The following table contains calculated values of mean nearest-neighbour distance and density for 8 crystals of two elements. The calculations were carried out in VASP 6.6.1 with LDA. The mean atomic mass in the table is not a result of the calculations. It follows directly from the formula.

| crystal | structure | mean atomic mass (u) | mean nearest-neighbour distance (Å) | density (g/cm³) |
|---|---|---|---|---|
| In2Se | Pn-3m | 103 | 2.802 | 3.78 |
| Ta3Mo5 | Im-3m | 128 | 2.741 | 13.39 |
| Pd2Si | antifluorite | 80 | 2.435 | 9.00 |
| Pd3P | I-4 | 88 | 2.381 | 10.61 |
| Cu2Se | Pn-3m | 69 | 2.205 | 5.19 |
| Hf2N | rutile | 124 | 2.194 | 13.95 |
| Nb2N | P-31m | 67 | 2.135 | 8.52 |
| ZnO | rock salt | 41 | 2.113 | 7.17 |

A larger mean nearest-neighbour distance mostly goes with a higher mean atomic mass in this table, but not in every case. Not all crystals follow the trend, as Pd2Si and Hf2N show. The mean nearest-neighbour distance is larger for Pd2Si (2.435 Å versus 2.194 Å), but the mean atomic mass of Pd2Si, 80 u, is lower than that of Hf2N, 124 u. For In2Se, the mean nearest-neighbour distance is largest in the table, at 2.802 Å. For ZnO, it is smallest, at 2.113 Å. Cu2Se and Hf2N have nearly the same mean nearest-neighbour distance, 2.205 Å and 2.194 Å, but clearly different values of mean atomic mass: 69 u for Cu2Se and 124 u for Hf2N.